For 18 crystals of three elements, I give the band gaps below. These are calculated values, obtained with B3LYP as implemented in VASP. Before these calculations, all structures were relaxed with PBE+D3(BJ). I took the mean atomic mass from the formula, not from the calculations.

```
crystal    structure  band gap (eV)  mean atomic mass (u)
MgSnO3          P4mm           3.12                    38
Al4Se3S3        P2/m           1.74                    44
Sb3As5O12         P1           4.80                    47
SbAsO3        P2_1/c           4.80                    49
TiSn2S6        P-3m1           1.57                    53
Sb3AsO6         P2_1           4.42                    54
GeSeS           Ima2           2.48                    61
ZrHfS4         P-3m1           1.95                    66
ZrSeS          P-3m1           1.11                    67
MoSeS          P-6m2           1.52                    69
W3MoS8         P-6m2           1.83                    75
AlIn3Se4        P3m1           1.87                    86
Hf2SeS3         P3m1           1.74                    89
SnPbO2          Pmma           1.57                    89
Hf3Se2S4        P3m1           1.65                    91
HfSeS          P-3m1           1.24                    97
W2TeS3          Imm2           1.15                    99
Bi2TeSe2        R-3m           1.35                   141
```

Averaged over the 3 crystals that contain antimony, the band gap is 4.67 eV, against 1.73 eV for the rest. I see a tendency for a larger band gap to go with a lower mean atomic mass. It is not without exceptions.

Hf3Se2S4 and ZrSeS do not fit the tendency. With 1.65 eV against 1.11 eV, Hf3Se2S4 has the larger band gap, while its mean atomic mass of 91 u is higher than the 67 u of ZrSeS. A second exception: AlIn3Se4 has the larger band gap (1.87 eV against 1.57 eV for TiSn2S6), yet its mean atomic mass is higher (86 u against 53 u).